### Calculated lattice parameter c and c-axis product of resistivity and mean free path for crystals of the CdI2 type

Below are lattice parameter c and c-axis product of resistivity and mean free path of 10 crystals of the CdI2 type. None of the values is measured. They were computed in the unnamed code with PBEsol. The mean atomic mass column needs no calculation. The formula alone fixes it.

```
crystal  mean atomic mass (u)   c (Å)  c-axis product of resistivity and mean free path (×10⁻¹⁶ Ω m²)
Ta2Ag                   156.6  2.6111                                                           4.829
TiW2                    138.5  2.7462                                                           7.205
TaRe2                   184.5  2.7544                                                           6.804
TiNb2                    77.9  2.8255                                                           5.953
Ag2H                     72.2  4.9007                                                          10.736
Ag2O                     77.2  4.9743                                                           9.978
Al2Cu                    39.2  6.1720                                                          13.207
Cu2Ru                    76.1  6.3205                                                           8.255
Sn2O                     84.5  6.3469                                                          11.846
PtRu2                   132.4  6.6430                                                           8.274
```

At the top of the c-axis product of resistivity and mean free path range is Al2Cu, with 13.207 ×10⁻¹⁶ Ω m². At the bottom is Ta2Ag, with 4.829 ×10⁻¹⁶ Ω m². Sorting by mean atomic mass roughly reverses the order by c-axis product of resistivity and mean free path. The crystals with a higher mean atomic mass mostly show a smaller c-axis product of resistivity and mean free path.

The trend fails for Sn2O and Cu2Ru. By mean atomic mass, Sn2O is ahead: 84.5 u against 76.1 u. By c-axis product of resistivity and mean free path, the result is larger for Sn2O: 11.846 ×10⁻¹⁶ Ω m² against 8.255 ×10⁻¹⁶ Ω m². By mean atomic mass, TiNb2 and Ag2O are almost equal, at 77.9 u and 77.2 u. By c-axis product of resistivity and mean free path, they are not, at 5.953 ×10⁻¹⁶ Ω m² and 9.978 ×10⁻¹⁶ Ω m².